Here we compare 7 crystals of space group Pmmm that contain nitrogen in terms of their band gaps. The values were computed with WC, using FLEUR. Before these calculations, all structures were relaxed with PBEsol. The mean atomic mass is included for reference. It comes from the formula, not from the calculations.

```
crystal    mean atomic mass (u)  band gap (eV)
YSc2GaN4                   38.1          0.485
Sc2AlGaN4                  30.3          0.492
Y3ScIn2N6                  52.1          0.379
Sc2InN3                    41.1          0.669
Y2InN3                     55.8          0.499
YSc3In2N6                  44.8          0.645
Sc2GaInN4                  41.3          0.273
```

The mean atomic mass does not follow the band gap in any recognisable way across this set. With a band gap of 0.492 eV for Sc2AlGaN4 and 0.499 eV for Y2InN3, the two crystals are close in this respect, but their mean atomic mass values of 30.3 u and 55.8 u are clearly apart. In this set, no crystal exceeds Sc2InN3 in band gap (0.669 eV), and none falls below Sc2GaInN4 (0.273 eV). For the 3 crystals that contain gallium, the band gap averages 0.417 eV. The other crystals in the table average 0.548 eV. With WC, calculated band gaps tend to be smaller than the measured ones.